## Calculated ionisation energy and band gap of films with (100) faces that contain oxygen

The table below lists the ionisation energy and band gap of 14 films with (100) faces that contain oxygen, calculated with LDA in SIESTA. All structures were first relaxed with PBEsol and then used unchanged in the calculations.

| crystal | crystal structure | film | ionisation energy (eV) | band gap (eV) |
|---|---|---|---|---|
| AlNO4(100) | P2_1 | 7.8 Å | 8.21 | 2.066 |
| TaNO(100) | C2/m | 6.2 Å | 7.52 | 2.254 |
| HfO2(100) | Pca2_1 | 10.4 Å | 7.37 | 3.990 |
| SiO2(100) | Pna2_1 | 12.7 Å | 7.24 | 2.311 |
| GaInO3(100) | C2/m | 6.3 Å | 7.06 | 1.884 |
| HfVO4(100) | Cmmm | 6.5 Å | 6.16 | 0.171 |
| ZrO2(100) | P4_2/nmc | 7.2 Å | 6.12 | 3.352 |
| Sr2ScVO6(100) | I4/m | 8.3 Å | 6.06 | 1.578 |
| YScO3(100) | C2/m | 5.8 Å | 5.88 | 3.855 |
| LiMnPO4(100) | I-4 | 9.7 Å | 5.72 | 1.319 |
| SrHfO3(100) | Pnma | 5.8 Å | 4.97 | 3.449 |
| Sr2MgWO6(100) | I4/m | 5.6 Å | 4.90 | 2.566 |
| MgZnO2(100) | Pmmn | 7.5 Å | 4.70 | 0.680 |
| CsNa3O2(100) | C2/m | 20.1 Å | 2.68 | 1.296 |

Within this set, knowing the ionisation energy of a crystal says little about its band gap. Of the crystals listed, HfO2(100) has the largest band gap (3.990 eV) and HfVO4(100) the smallest (0.171 eV).